Calculated outward shift of the neighbours and maximum atomic spin moment of point defects in crystals that contain aluminium

For 11 point defects in crystals that contain aluminium, the outward shift of the neighbours and maximum atomic spin moment were calculated with r2SCAN+D3(BJ) in the unnamed code. The values are given below.

```
crystal	crystal structure	defect	mean outward shift of neighbours (Å)	max. spin moment of an atom (μB)
AlP	zinc blende	P vacancy, cell of 53 atoms	-0.147	0.05
AlBN2	Pmc2_1	N vacancy (next to 2 Al and 2 B), cell of 63 atoms	0.007	0.07
Al3Ga5Se4S4	P3m1	Ga-on-S antisite (site 2 of 4), cell of 48 atoms	0.211	0.14
Al3B2AsP4	R3m	P vacancy (site 3 of 4), cell of 39 atoms	0.267	0.30
Al2GaInN4	I-4	Ga vacancy, cell of 39 atoms	0.261	0.47
Mg2Al3GaO8	R-3m	Al vacancy, cell of 27 atoms	0.185	0.49
ScAlGa2O6	R3	Al vacancy, cell of 39 atoms	0.222	0.49
AlGaO3	R32	Al vacancy, cell of 39 atoms	0.168	0.53
Al4SnO8	C2/m	Al vacancy (4-fold site), cell of 38 atoms	0.133	0.58
Sc2AlGaO6	R3	Sc vacancy (site 1 of 2), cell of 39 atoms	0.131	0.60
AlIn5N6	P3m1	In vacancy (site 1 of 5), cell of 35 atoms	0.178	0.67
```

The outward shift of the neighbours is of no clear help in judging the maximum atomic spin moment for these crystals.